Films with (101) faces: surface energy and work function

For this table I ran VASP with PBE on 8 films with (101) faces and took their surface energy and work function from the output.

| crystal | crystal structure | film | surface energy (J/m²) | work function (eV) |
|---|---|---|---|---|
| Nd2SbO2(101) | I4/mmm | 3.8 Å | 0.6 | 3.5 |
| In2Ag(101) | I4/mcm | 4.4 Å | 0.5 | 4.0 |
| GdFe2Sb2(101) | I4/mmm | 3.8 Å | 0.8 | 4.3 |
| TiSb2(101) | I4/mcm | 8.8 Å | 0.9 | 4.1 |
| Tl2Au(101) | I4/mcm | 9.1 Å | 0.3 | 3.6 |
| NiPt(101) | P4/mmm | 4.3 Å | 1.7 | 5.3 |
| Sn(101) | I4_1/amd | 14.2 Å | 0.4 | 3.9 |
| SrRh2Ge2(101) | I4/mmm | 3.9 Å | 1.2 | 4.4 |

I get the largest work function for NiPt(101) (5.3 eV) and the smallest work function for Nd2SbO2(101) (3.5 eV). As far as I can see, work function and surface energy tend to rise together here. I'd point out Sn(101) and Nd2SbO2(101) as a counterexample. Sn(101) has a work function of 3.9 eV and Nd2SbO2(101) one of 3.5 eV, while their surface energies are 0.4 J/m² and 0.6 J/m², so the surface energy of Sn(101) is lower.